The table below lists the Poisson's ratio, elastic constant C44, Young's modulus and elastic constant C12 of 6 crystals of space group Pm-3m, all calculated with vdW-DF-cx in SIESTA 5.4.2.

```
crystal  Poisson's ratio  C44 (GPa)  Young's modulus (GPa)  C12 (GPa)
Ca3PbO            0.1648      54.77                 116.33         29
Sr3PbO            0.1734      41.75                  92.76         23
Ba3PbO            0.2228      28.92                  68.38         23
Si                0.3605      12.06                  80.45         40
S                 0.4102       9.90                  50.01         67
Sn                0.3684       4.52                  42.98         18
```

There is a general tendency for the elastic constant C44 to be higher where the Young's modulus is higher. This does not hold for Si compared with Ba3PbO. With a higher Young's modulus, 80.45 GPa versus 68.38 GPa, Si nonetheless has a lower elastic constant C44, 12.06 GPa versus 28.92 GPa. Of all entries, Sn has the lowest Young's modulus at 42.98 GPa, whereas Ca3PbO reaches 116.33 GPa, the highest Young's modulus listed.